The table lists the lattice parameter a and density of 9 crystals of space group P-6m2 that contain nitrogen, calculated with PBE in CP2K 2026.2. The mean atomic mass follows directly from each formula.

```
crystal	a (Å)	mean atomic mass (u)	density (g/cm³)
Ta2NbCN2	2.9856	82.5	12.342
TaMoN2	2.9135	76.2	12.029
HfVN2	2.9613	64.4	10.561
NbMoN2	2.9189	54.2	8.525
ZrMoN2	2.9692	53.8	7.965
YNbSN2	3.6900	48.4	5.308
ZrVN2	2.9932	42.5	6.766
TiNbN2	2.9629	42.2	6.878
MgTiAl2N4	3.3544	22.8	3.402
```

The lattice parameter a mostly falls as the density rises: a higher density tends to mean a smaller lattice parameter a. One exception is Ta2NbCN2. Its density is higher than that of NbMoN2, 12.342 g/cm³ against 8.525 g/cm³, but its lattice parameter a is larger, 2.9856 Å against 2.9189 Å. The lattice parameter a is largest for YNbSN2 and smallest for TaMoN2, at 3.6900 Å and 2.9135 Å.